Below are 18 crystals of three elements. For each, Debye temperature, maximum zone-centre phonon frequency without LO shift and shear modulus were computed with PBEsol in VASP.

```
crystal                elastic Debye temperature (K)  max. phonon at Γ, no LO shift (cm⁻¹)  shear modulus (GPa)
HfV2C3 (P-3m1)                                 745.5                                684.56                209.5
NbReW2 (P4mm)                                  379.0                                245.04                138.9
Ti4CN2 (I4/mmm)                                775.0                                729.45                136.4
TiCoP (half-Heusler)                           613.0                                340.95                111.0
TaNbAl6 (Cmmm)                                 573.1                                397.25                110.4
MnCoNi6 (P4/mmm)                               514.9                                291.12                105.8
HfZnN2 (I4_1/amd)                              465.6                                574.07                 99.6
NbRuP (half-Heusler)                           410.0                                285.62                 74.0
HfIrAs (half-Heusler)                          276.1                                181.03                 63.5
Ti2AlCu (Pmmm)                                 445.2                                343.92                 56.4
In2Ni6C (Fm-3m)                                358.7                                638.22                 55.2
Ca2Nb2O7 (C2/m)                                382.7                                867.97                 29.6
SnPb4Te5 (I4/mmm)                              192.6                                112.68                 27.9
MgZn3Se4 (P-4m2)                               261.3                                328.82                 23.9
ZnHgS2 (R3m)                                   226.8                                324.04                 22.4
ZnCdTe2 (R3m)                                  186.2                                176.41                 17.8
SrIF (P4/nmm)                                  188.4                                288.61                 14.3
Rb2PbCl6 (Fm-3m)                               142.4                                271.47                  6.5
```

Crystals with a higher maximum zone-centre phonon frequency without LO shift tend to have a higher Debye temperature. Exceptions exist. Take In2Ni6C: its maximum zone-centre phonon frequency without LO shift, 638.22 cm⁻¹, is higher than that of MnCoNi6, 291.12 cm⁻¹. Yet its Debye temperature, 358.7 K, is lower than that of MnCoNi6, 514.9 K. The maximum zone-centre phonon frequency without LO shift of MnCoNi6 is 291.12 cm⁻¹, that of SrIF is 288.61 cm⁻¹, nearly the same. The Debye temperature is 514.9 K for MnCoNi6 but 188.4 K for SrIF.